The following table reports calculated Fermi velocity and volume per atom for 7 crystals that contain germanium. The calculations were made with PBEsol, and the unnamed code was used throughout. Unlike the other columns, the mean atomic mass requires no calculation, being fixed by the formula.

| crystal | mean Fermi velocity (×10⁵ m/s) | volume per atom (Å³) | mean atomic mass (u) |
|---|---|---|---|
| TiIrRuGe (P4mm) | 2.64 | 14.19 | 103 |
| SrGeSn (P-6m2) | 7.21 | 28.52 | 93 |
| CdGeSbP (R3m) | 3.70 | 26.74 | 84 |
| GaGe (zinc blende) | 7.69 | 23.11 | 71 |
| ZrTiGe (R3m) | 2.22 | 19.62 | 71 |
| FeNi2Ge (P4/mmm) | 2.07 | 11.17 | 61 |
| Si2GeC (P3m1) | 5.52 | 15.07 | 35 |

At the upper end of the range in volume per atom stands SrGeSn, with 28.52 Å³. At the lower end stands FeNi2Ge, with 11.17 Å³. Taken as a whole, the table shows a larger volume per atom for crystals whose Fermi velocity is higher. The tendency does not hold for TiIrRuGe and ZrTiGe. With a Fermi velocity of 2.64 ×10⁵ m/s, TiIrRuGe lies above ZrTiGe at 2.22 ×10⁵ m/s, yet the volume per atom of TiIrRuGe is smaller, with 14.19 Å³ against 19.62 Å³.